Density, mean nearest-neighbour distance and formation energy for a set of crystals of space group P4/mbm

This file holds density, mean nearest-neighbour distance and formation energy for 8 crystals of space group P4/mbm. The values come from MACE-MPA-0 calculations run in MACE 0.3.16. Mean atomic mass comes from the chemical formula, not from the calculations.

```
crystal,mean atomic mass (u),density (g/cm³),mean nearest-neighbour distance (Å),formation energy (eV/atom)
NaNbO3,32.8,4.365,2.1175,-2.57
La2MgCu2,85.8,5.804,2.9087,-0.20
Sr2ZrHfO6,54.1,6.335,2.2029,-3.47
Sr2GaSbO6,46.3,6.029,2.1139,-2.36
MnCr2B2,36.1,6.794,2.0408,-0.47
MnMo2B2,53.7,8.500,2.1302,-0.45
MnW2B2,88.8,14.098,2.1380,-0.42
Sr2TiSnO6,43.8,5.627,2.1252,-2.83
```

In most cases, the mean nearest-neighbour distance is larger where the mean atomic mass is higher. This is a tendency, not a rule. Sr2GaSbO6 is an exception. Its mean atomic mass is higher than that of NaNbO3 (46.3 u against 32.8 u). Yet its mean nearest-neighbour distance is smaller: 2.1139 Å against 2.1175 Å.